# Crystals of space group I-42m and their minimum direct gaps

Below you will find 6 crystals of space group I-42m. Their minimum direct gaps were computed with LDA in GPAW 26.7.0. Before running these calculations, we relaxed all structures with PBEsol. Unlike the other columns, the mean atomic mass is taken from the formula and not from the calculations.

```
crystal,mean atomic mass (u),minimum direct gap (eV)
Li3NbO8,20,2.355
LaAl2BiO6,50,2.561
Na3NbO8,24,2.701
K3NbO8,28,2.880
Rb3NbO8,40,2.923
Cs3NbO8,52,3.003
```

On the whole, a higher mean atomic mass goes with a larger minimum direct gap in this table. Expect some exceptions. Not every pair follows this. For LaAl2BiO6 the mean atomic mass is 50 u and the minimum direct gap is 2.561 eV. For K3NbO8 they are 28 u and 2.880 eV. So the higher mean atomic mass here comes with the smaller minimum direct gap. The largest minimum direct gap in the table belongs to Cs3NbO8 (3.003 eV). The smallest minimum direct gap belongs to Li3NbO8 (2.355 eV).